## Calculated formation energy and net spin moment per atom for crystals of four elements

Listed below are the formation energy and net spin moment per atom of 19 crystals of four elements. The values were calculated with VASP at the PBE level.

```
crystal,structure,formation energy (eV/atom),net moment per atom (μB)
Ni2Cu19Pd6Rh,P4mm,-0.062,0.05
Sr2HfRuO6,P4/mcc,-2.594,0.20
HfFeCoSi2,Pbcm,-0.687,0.00
CaFeOs2C4,Cmcm,0.778,0.00
ZrHfNiGe4,Cmcm,-0.541,0.00
V4FeSiC2,I4/mcm,-0.388,0.28
CrNiPd2B2,C222,0.002,0.24
LaYCo4P4,C2/m,-1.006,0.30
Sr2CoReO6,I4/m,-2.054,0.20
CrSbPO,P4/nmm,-0.470,0.52
MgV4Mn3O12,Im-3,-2.079,0.95
TaNb3Ni2C,Fd-3m,-0.378,0.00
Nb2Mn4FeCo,P1,0.056,0.62
HfTiV2O8,Cmm2,-2.786,0.17
Ba2ZnCoP3,C2/m,-0.685,0.00
Na2MnZnP2,P-4m2,-0.435,0.00
Mn2CoNiSb2,R3m,-0.161,1.17
Mg3CrAl9Si5,P-62m,-0.030,0.03
NbCrMo2N4,P2/m,-0.569,0.08
```

The 4 crystals that contain manganese show a mean net spin moment per atom of 0.68 μB, compared with 0.14 μB for the remaining ones. For the crystals considered here, net spin moment per atom and formation energy vary largely independently of each other.